Each row is one of 8 point defects in crystals that contain bismuth, with its calculated change in volume per atom and maximum gap near the Fermi level. The method was PBE, and the program was GPAW.

| crystal | crystal structure | defect | change in volume (%) | max. gap near the Fermi level (eV) |
|---|---|---|---|---|
| LaScAlBiO6 | R3 | Sn-doped, cell of 40 atoms | 2.94 | 2.4 |
| KBiS2 | R-3m | Cl-doped, cell of 28 atoms | 2.25 | 1.3 |
| Al3BiO6 | R3 | Ge-doped, cell of 40 atoms | −1.71 | 1.6 |
| NaBiTe2 | R-3m | Pb-doped, cell of 28 atoms | −0.06 | 1.1 |
| BiFeO3 | R3c | Mn-doped, cell of 30 atoms | −0.20 | 0.5 |
| BiSeI | Pnma | Sb-doped, cell of 24 atoms | −0.47 | 1.5 |
| Na3Li3Bi2 | P-6m2 | Sb-doped, cell of 24 atoms | −1.16 | 0.3 |
| Cu3BiS3 | P2_12_12_1 | Se-doped, cell of 28 atoms | 0.90 | 0.6 |

No clear link between maximum gap near the Fermi level and change in volume per atom appears here. The change in volume per atom ranges from −1.71 % for Ge-doped Al3BiO6 to 2.94 % for Sn-doped LaScAlBiO6.